### Shortest interatomic distance and band gap of crystals of space group Cmmm, calculated values

I computed the shortest interatomic distance and band gap for 7 crystals of space group Cmmm with PBEsol, using the unnamed code, and collect the results in the following table.

```
crystal   shortest distance (Å)  band gap (eV)
Li2MnBr4                  2.651            1.5
FeSbO4                    1.963            1.1
Ta3O7F                    1.923            2.3
Cr2AlB2                   1.750            0.0
FeCo                      2.413            0.0
TiAl2                     2.696            0.0
OsCl4                     2.254            0.2
```

In this table I find no clear relation between the band gap and the shortest interatomic distance.